The mean nearest-neighbour distance and formation energy of crystals of space group Pmm2 from calculation

Collected below are the mean nearest-neighbour distance and formation energy of 7 crystals of space group Pmm2, obtained from PBE+D3(BJ) calculations carried out with GPAW 26.7.0.

| crystal | mean nearest-neighbour distance (Å) | formation energy (eV/atom) |
|---|---|---|
| TaWMo2Se8 | 2.54 | -0.6799 |
| NbMo3Se8 | 2.54 | -0.7217 |
| W2SeS3 | 2.43 | -0.8604 |
| Mo2SeS3 | 2.42 | -0.9317 |
| ReMo3S8 | 2.39 | -0.8703 |
| VWMo2S8 | 2.38 | -0.9947 |
| TiHgCl2O2 | 2.18 | -1.6345 |

Broadly speaking, formation energy and mean nearest-neighbour distance move together: the crystals whose formation energy is higher mostly show a larger mean nearest-neighbour distance. The tendency is not without exceptions. Thus ReMo3S8 has a higher formation energy than Mo2SeS3 (-0.8703 eV/atom against -0.9317 eV/atom), yet its mean nearest-neighbour distance is smaller: 2.39 Å compared with 2.42 Å.